Change in volume per atom, distance to the site's neighbours and density of states near the Fermi level for point defects in crystals that contain cobalt

The table gives change in volume per atom, distance to the site's neighbours and density of states near the Fermi level for 11 point defects in crystals that contain cobalt, calculated with PBEsol in the unnamed code.

```
crystal    crystal structure                                             defect  change in volume (%)  mean distance to neighbours (Å)  DOS within 0.4 eV of the Fermi level (states/eV per atom)
CoSi2               fluorite                                             25% Cd                12.631                           2.5083                                                        0.6
CoCu3                   Cmcm                                           8.33% Au                 3.736                           2.5932                                                        0.7
CoNiSi2               Pmn2_1  6.25% Sb, −1.5% biaxial strain in the (100) plane                 2.329                           2.5239                                                        0.3
FeCoNi                  I4mm                         Pt-doped, cell of 27 atoms                 2.066                           2.5309                                                        1.1
Ti2Al3Co3                R3m                                           8.33% Cd                 1.218                           2.8469                                                        1.0
FeCo               CsCl type                                            3.7% Sc                 1.028                           2.5105                                                        0.8
Co3NiB2                 Cmmm                         Ga-doped, cell of 36 atoms                 0.851                           2.4723                                                        0.9
Co                       hcp                                           4.17% Zn                 0.748                           2.4837                                                        1.0
Co3W                P6_3/mmc                         Nb-doped, cell of 24 atoms                 0.524                           2.5447                                                        0.8
Co9Pd5                  P3m1                                           11.1% Fe                 0.522                           2.5762                                                        1.1
TiCo2            cubic Laves                         Ni-doped, cell of 24 atoms                 0.193                           2.3293                                                        1.4
```

The density of states near the Fermi level ranges from 0.3 states/eV per atom for CoNiSi2 with 6.25% Sb to 1.4 states/eV per atom for Ni-doped TiCo2. As a rule, though with exceptions, a crystal with a higher density of states near the Fermi level here has a smaller change in volume per atom. One exception: Pt-doped FeCoNi has a higher density of states near the Fermi level than Nb-doped Co3W, 1.1 states/eV per atom against 0.8 states/eV per atom, but a larger change in volume per atom, 2.066 % against 0.524 %.